The table covers 13 films with (111) faces. Its columns give the mean nearest-neighbour distance and surface energy, computed with PET-OMat-S in UPET.

| crystal | crystal structure | film | mean nearest-neighbour distance (Å) | surface energy (J/m²) |
|---|---|---|---|---|
| NiSi2(111) | fluorite | 12.4 Å | 2.3287 | 1.1 |
| Ir2P(111) | antifluorite | 6.5 Å | 2.3807 | 1.9 |
| Fe3Ni(111) | Cu3Au type | 10.0 Å | 2.4494 | 2.3 |
| FeCo3(111) | Cu3Au type | 8.0 Å | 2.4643 | 2.2 |
| Ni(111) | fcc | 12.2 Å | 2.4647 | 2.0 |
| MnNi3(111) | Cu3Au type | 8.1 Å | 2.4868 | 2.1 |
| Co3Mo(111) | Cu3Au type | 6.1 Å | 2.4896 | 2.4 |
| PdSe2(111) | Pa-3 | 7.2 Å | 2.5131 | 0.6 |
| GaFe3(111) | Cu3Au type | 8.3 Å | 2.5260 | 1.8 |
| Ga2Au(111) | antifluorite | 14.3 Å | 2.6665 | 0.5 |
| ScPd3(111) | Cu3Au type | 4.6 Å | 2.6960 | 1.4 |
| Ta(111) | bcc | 6.6 Å | 2.7229 | 2.6 |
| Ti3Ag(111) | Cu3Au type | 9.5 Å | 2.8240 | 1.6 |

Do not look for a pattern between surface energy and mean nearest-neighbour distance here. The table shows none. Of all the crystals here, Ta(111) has the highest surface energy: 2.6 J/m². At the other end sits Ga2Au(111), with 0.5 J/m².